### Elastic constant C44, shear modulus, bulk modulus and minimum optical phonon frequency of crystals of space group I-4m2

For 9 crystals of space group I-4m2, I computed the elastic constant C44, shear modulus, bulk modulus and minimum optical phonon frequency with MACE at the MACE-MPA-0 level, and the results are collected in the following table.

\begin{tabular}{lrrrr}
\hline
crystal & C44 (GPa) & shear modulus (GPa) & bulk modulus (GPa) & min. optical phonon at Γ (cm⁻¹) \\
\hline
ErCoAuB2 & 69.36 & 77 & 163.93 & 95.9 \\
LaTaSi2O8 & 54.83 & 69 & 179.10 & 110.5 \\
Zn3Se2S & 39.48 & 28 & 60.82 & 65.0 \\
SnSbO4 & 14.79 & 29 & 126.43 & 119.3 \\
AlGa2N3 & 152.48 & 101 & 161.03 & 163.9 \\
Cd5TeSe4 & 19.47 & 13 & 38.12 & 31.0 \\
RbMg2AsSe & 1.30 & 6 & 31.30 & 39.8 \\
ScPbSe2I & 9.26 & 13 & 36.42 & 31.3 \\
Fe2CoNi & 112.48 & 41 & 169.49 & 158.3 \\
\hline
\end{tabular}

A higher bulk modulus usually goes together with a higher shear modulus in this table. Compared with AlGa2N3, LaTaSi2O8 has a higher bulk modulus, 179.10 GPa against 161.03 GPa. Its shear modulus, however, is lower: 69 GPa for LaTaSi2O8 and 101 GPa for AlGa2N3. Taking the 4 crystals that contain selenium as a group, I obtain a mean bulk modulus of 41.66 GPa, against 160.00 GPa for all other entries. The bulk modulus is highest for LaTaSi2O8 and lowest for RbMg2AsSe, with values of 179.10 GPa and 31.30 GPa.